Calculated volume per atom, maximum zone-centre phonon frequency without LO shift and elastic constant C33 for crystals that contain silicon

Table lists 12 crystals that contain silicon with volume per atom, maximum zone-centre phonon frequency without LO shift and elastic constant C33, calculated with SevenNet-0 in SevenNet.

```
crystal              volume per atom (Å³)  max. phonon at Γ, no LO shift (cm⁻¹)  C33 (GPa)
NbSi6C7 (R3m)                      10.982                                837.34      409.4
Si7SnC8 (P3m1)                     11.204                                859.88      400.0
ZnSiO3 (R32)                        9.155                                792.92      355.9
Si4GeSnC4 (P3m1)                   13.415                                827.03      261.7
Hf5AlSiC3 (R3m)                    15.559                                571.92      251.2
Co2IrSi6 (I4/mmm)                  13.828                                377.59      228.5
CoNi4Si10 (R-3m)                   13.276                                353.09      192.3
Pt6SiGe2 (P-62m)                   15.615                                331.63      177.6
HfZn4SiO8 (I-4)                    12.962                                812.98      150.2
Y2Si3P4O3 (P-42_1m)                18.420                                758.78      111.8
LiCuSi (P-62m)                     13.837                                413.17       99.1
Si5GeSn2 (P-42m)                   23.804                                390.09       91.0
```

NbSi6C7 has the highest elastic constant C33 in the table, 409.4 GPa. Si5GeSn2 has the lowest, 91.0 GPa. In most rows a larger volume per atom goes with a lower elastic constant C33. Counterexample: volume per atom of Hf5AlSiC3 is larger than that of HfZn4SiO8 (15.559 Å³, 12.962 Å³), yet the elastic constant C33 of Hf5AlSiC3 is higher (251.2 GPa, 150.2 GPa).

The results do not establish that all these crystals can be prepared. Several may exist only on paper.